Each row is one of 7 crystals of three elements, and the columns give the shear modulus, density and bulk modulus. The numbers are calculated, using PBEsol as implemented in VASP 6.6.1.

```
crystal,structure,shear modulus (GPa),density (g/cm³),bulk modulus (GPa)
TaNbN2,Imm2,259.8,11.8,350.4
Al4RhIr3,Im-3m,116.7,12.3,239.9
ZnAgPt2,Pmmm,49.9,15.7,195.3
ZnAl2Te4,I-4,20.9,5.0,34.4
YAu2Sn,Heusler,18.3,12.0,104.5
Li4IBr3,Pm-3m,17.5,3.8,27.0
Hg4SeS3,Pmm2,15.1,7.7,57.5
```

As a rough pattern, crystals with a higher bulk modulus also tend to have a higher density, though not every pair follows it. Not every pair fits. For TaNbN2 the bulk modulus is 350.4 GPa and for ZnAgPt2 it is 195.3 GPa, so TaNbN2 is ahead there. Its density, however, is lower: 11.8 g/cm³ for TaNbN2, 15.7 g/cm³ for ZnAgPt2. The density is highest for ZnAgPt2 (15.7 g/cm³) and lowest for Li4IBr3 (3.8 g/cm³).